We calculated the maximum atomic spin moment, maximum gap near the Fermi level, change in volume per atom and distance to the site's neighbours of 7 point defects in crystals that contain oxygen with TPSS. The calculations were run in VASP. The results are in the table.

| crystal | crystal structure | defect | max. spin moment of an atom (μB) | max. gap near the Fermi level (eV) | change in volume (%) | mean distance to neighbours (Å) |
|---|---|---|---|---|---|---|
| LuScTi2O7 | C2 | 25% V | 0.9 | 2.396 | −0.68 | 1.8265 |
| Ta2O5 | Cmmm | 25% Mo | 0.7 | 1.241 | −0.63 | 1.9801 |
| Hf2TiVO8 | Pm | In-doped, cell of 24 atoms | 0.8 | 2.106 | −0.55 | 2.1298 |
| HfO2 | I4_1/amd | Sc-doped, cell of 30 atoms | 0.1 | 4.494 | 0.20 | 2.1209 |
| Si2GeSnO8 | Immm | Ta-doped, cell of 48 atoms | 0.6 | 2.318 | 0.26 | 2.0004 |
| SrCu2O2 | I4_1/amd | 12.5% N | 0.3 | 1.511 | 0.68 | 1.8222 |
| Al2SiO5 | Pnnm | Sn-doped, cell of 32 atoms | 0.3 | 2.902 | 7.33 | 2.1148 |

LuScTi2O7 with 25% V has the largest maximum atomic spin moment in the table, at 0.9 μB. Sc-doped HfO2 has the smallest maximum atomic spin moment, at 0.1 μB. In most cases, a larger change in volume per atom goes with a smaller maximum atomic spin moment. There may be exceptions. An exception is SrCu2O2 with 12.5% N. Its change in volume per atom is larger than that of Sc-doped HfO2, at 0.68 % against 0.20 %. Its maximum atomic spin moment is larger, though, at 0.3 μB against 0.1 μB.